# Calculated shear modulus and band gap of crystals of four elements

Calculations with RPBE in SIESTA 5.4.2 gave the shear modulus and band gap of 6 crystals of four elements. The table below shows the results.

```
crystal             shear modulus (GPa)  band gap (eV)
GaInBiAs (Pmm2)                      20           0.00
Cs2LiLaCl6 (Fm-3m)                    8           4.38
BeCdSeS (P3m1)                       23           1.10
Ba2AgAuBi2 (P-6m2)                   20           0.00
Cs2TaNbO6 (P4/mmm)                  108           1.26
Ca2CrWO8 (I-4m2)                     25           2.81
```

Knowing the band gap of a crystal in this table says little about its shear modulus.